**Films with (100) faces: surface energy and mean nearest-neighbour distance**

For 15 films with (100) faces, the surface energy and mean nearest-neighbour distance were calculated with PBE using VASP. The results are collected in the following table.

```
crystal           crystal structure    film  surface energy (J/m²)  mean nearest-neighbour distance (Å)
CsRb(100)                    P4/mmm  10.4 Å                    0.1                                 5.18
CsLiBr2(100)                 P4/nmm   7.8 Å                    0.1                                 2.82
MgCd4TeS4(100)                I-4m2   4.3 Å                    0.3                                 2.49
ZnSO4(100)                      I-4  10.0 Å                    0.4                                 1.56
LiMnAsO4(100)                   I-4   5.0 Å                    0.5                                 1.78
BaCuSbF(100)                 P4/nmm   6.8 Å                    0.5                                 2.56
Al3Ga2Sb4As(100)               Imm2   6.5 Å                    0.5                                 2.63
Al2Cd(100)                   I4/mmm   6.1 Å                    0.7                                 2.85
YNbO4(100)                     P2_1  10.4 Å                    0.8                                 2.00
CoSbS(100)                   Pmn2_1   5.5 Å                    1.0                                 2.23
HfSnO4(100)                    C2/m  15.8 Å                    1.2                                 2.06
WMoN2(100)                     Imm2   5.7 Å                    1.8                                 2.09
Ni3Pd2(100)                    C2/m   3.7 Å                    1.8                                 2.50
HfW(100)                       Cmmm  11.7 Å                    2.2                                 2.78
TaW(100)                       P2/m   6.6 Å                    3.3                                 2.67
```

The mean nearest-neighbour distance and the surface energy do not appear to be related in any clear way here. CsRb(100) shows the largest mean nearest-neighbour distance, 5.18 Å, whereas ZnSO4(100) shows the smallest, 1.56 Å.